Crystals of four elements and their density, bulk modulus and elastic constant C13

For 13 crystals of four elements I have computed the density, bulk modulus and elastic constant C13 with SevenNet-l3i5, using SevenNet 0.13.0. The results are collected in the table below. The mean atomic mass in the table is not a result of the calculations. It follows directly from the chemical formula.

```
crystal	density (g/cm³)	mean atomic mass (u)	bulk modulus (GPa)	C13 (GPa)
CaFe2PbO6 (P4/mmm)	6.434	45.5	114.99	81.72
EuAl9NiPd (P-6m2)	4.254	46.7	83.94	63.00
Sr2FeBiO6 (P4/mmm)	6.333	53.6	123.04	67.24
LaScAl2O6 (P4/mmm)	5.356	33.4	198.84	132.28
MgZn2HgTe4 (I-42m)	5.526	108.3	38.76	32.82
TiTaSiC (R3m)	8.359	67.2	162.70	135.56
Sr2TaRuO6 (P4/mmm)	7.015	55.3	172.00	105.27
ZrTiMn2O6 (R3)	4.781	34.5	147.50	95.19
Na4CaCS (P-6m2)	1.935	25.2	33.21	17.58
YGa2InO6 (R3)	6.088	43.9	165.46	105.64
Li2NbVO6 (R-3)	4.081	25.4	137.73	99.84
ZrHfSiN3 (P3m1)	8.866	56.6	226.61	173.10
RbLaHf2S6 (P4/mmm)	5.256	77.4	79.47	43.87
```

A higher bulk modulus goes, in most cases, with a higher elastic constant C13. I note an exception in Sr2TaRuO6 and TiTaSiC. Although Sr2TaRuO6 has a higher bulk modulus (172.00 GPa) than TiTaSiC (162.70 GPa), its elastic constant C13 of 105.27 GPa is lower than the 135.56 GPa found for TiTaSiC.